Calculated substitution energy, change in volume per atom and distance to the site's neighbours for 9 sulfur-doped crystals. Method: MACE-MPA-0. Code: MACE.

```
crystal,crystal structure,defect,substitution energy (eV),change in volume (%),mean distance to neighbours (Å)
MgCu2SiSe4,Pmn2_1,"S-doped, cell of 32 atoms",-0.3,-1.0,2.3214
Al5AsP4,R3m,"S-doped, cell of 30 atoms",-0.3,-0.3,2.4730
GaIn2Te3,P-3m1,"S-doped, cell of 24 atoms",0.0,-2.1,2.9701
ZrNiP2,P4/nmm,"S-doped, cell of 32 atoms",0.0,0.2,2.6967
Zr5HfCN5,P3m1,"S-doped, cell of 36 atoms",1.6,2.4,2.5326
TiTaCN,R3m,"S-doped, cell of 28 atoms",1.7,3.5,2.3927
Ti8CN3,Cmmm,"S-doped, cell of 24 atoms",1.9,4.2,2.2675
SrTiO3,cubic perovskite,"S-doped, cell of 40 atoms",4.5,3.3,2.2310
LiTaO3,R3c,"S-doped, cell of 40 atoms",4.8,3.6,2.3516
```

Sorting by change in volume per atom roughly sorts by substitution energy too. A larger change in volume per atom mostly goes with a higher substitution energy. Compare S-doped Al5AsP4 and S-doped GaIn2Te3. S-doped Al5AsP4 has the larger change in volume per atom, -0.3 % against -2.1 %. But its substitution energy is lower, -0.3 eV against 0.0 eV. Mean substitution energy for the 3 crystals that contain titanium: 2.7 eV. For the rest: 1.0 eV.